The table below lists the Poisson's ratio, lattice parameter a, density of states near the Fermi level and longitudinal speed of sound of 7 crystals with the wurtzite structure, all calculated with PBE in VASP.

| crystal | Poisson's ratio | a (Å) | DOS within 0.2 eV of the Fermi level (states/eV per atom) | longitudinal speed of sound (km/s) |
|---|---|---|---|---|
| FeSe | 0.3775 | 3.901 | 1.91 | 3.28 |
| PdS | 0.4573 | 3.622 | 0.91 | 3.94 |
| WN | 0.3905 | 2.910 | 0.70 | 5.36 |
| PtSi | 0.4536 | 3.592 | 0.31 | 3.47 |
| NbN | 0.3962 | 3.187 | 0.30 | 6.61 |
| WC | 0.3875 | 3.122 | 0.25 | 5.23 |
| TaN | 0.3705 | 3.153 | 0.21 | 5.27 |

Across the table, the longitudinal speed of sound was generally lower for crystals whose lattice parameter a was larger. Comparing NbN with WC went against the tendency: the lattice parameter a of NbN was larger (3.187 Å against 3.122 Å), yet its longitudinal speed of sound was higher (6.61 km/s against 5.23 km/s). Splitting the table gave a mean lattice parameter a of 3.083 Å for the 3 crystals that contain nitrogen and of 3.559 Å for the rest.